### A data brief on crystals that contain selenium: effective hole mass, effective electron mass and minimum direct gap

The table below gives the effective hole mass, effective electron mass and minimum direct gap of 7 crystals that contain selenium, calculated with SCAN in GPAW. These calculations start from structures that had already been relaxed with r2SCAN. The mean atomic mass is not a result of the calculations. It follows directly from the formula.

```
crystal     structure  mean atomic mass (u)  hole mass (mₑ)  electron mass (mₑ)  minimum direct gap (eV)
CdPbSeS          P3m1                   108           0.522               0.278                     1.13
Cd4TeSe3           Cm                   102           0.208               0.078                     0.68
KNbSe3            R3m                    74           0.523               0.407                     0.87
MgCdSe2          P3m1                    74           0.498               0.161                     1.71
TiZnCu2Se4      I-42m                    70           1.505               1.169                     0.76
Mg2AlCuSe4      I-42m                    57           0.956               0.182                     1.91
CuBSeS            P-4                    46           0.649               0.477                     1.84
```

On the whole, the effective hole mass and the effective electron mass rise together: a larger effective hole mass mostly goes with a larger effective electron mass. One exception is Mg2AlCuSe4. Its effective hole mass of 0.956 mₑ is larger than the 0.523 mₑ of KNbSe3, but its effective electron mass, 0.182 mₑ, is smaller than that of KNbSe3, 0.407 mₑ. On average, the effective electron mass is 0.172 mₑ for the 3 crystals that contain cadmium, and 0.559 mₑ for the rest. Of all entries, Cd4TeSe3 shows the smallest effective electron mass, 0.078 mₑ, while TiZnCu2Se4 shows the largest, 1.169 mₑ.